**Calculated band gaps of crystals that contain gallium**

For 9 crystals that contain gallium, the band gaps listed here were calculated with LDA, using ABINIT 10.8.3. The structures used here had been relaxed beforehand with PBE+D3(BJ). As for the mean atomic mass, it follows from the formula and involves no calculation.

| crystal | structure | band gap (eV) | mean atomic mass (u) |
|---|---|---|---|
| GaBP2 | R3m | 0.277 | 35.6 |
| GaInSe2 | Pm | 0.228 | 85.6 |
| Ga2PN | P-6m2 | 0.000 | 46.1 |
| GaSe | R3m | 0.527 | 74.3 |
| GaInS2 | Pm | 0.824 | 62.2 |
| Ga4TeSeS2 | P3m1 | 0.000 | 68.7 |
| GaBAsN | P-6m2 | 0.000 | 42.4 |
| Al2GaB3N6 | Amm2 | 1.908 | 20.0 |
| Ga2S3 | P-3m1 | 0.000 | 47.1 |

No clear connection between the mean atomic mass and the band gap appears in these data.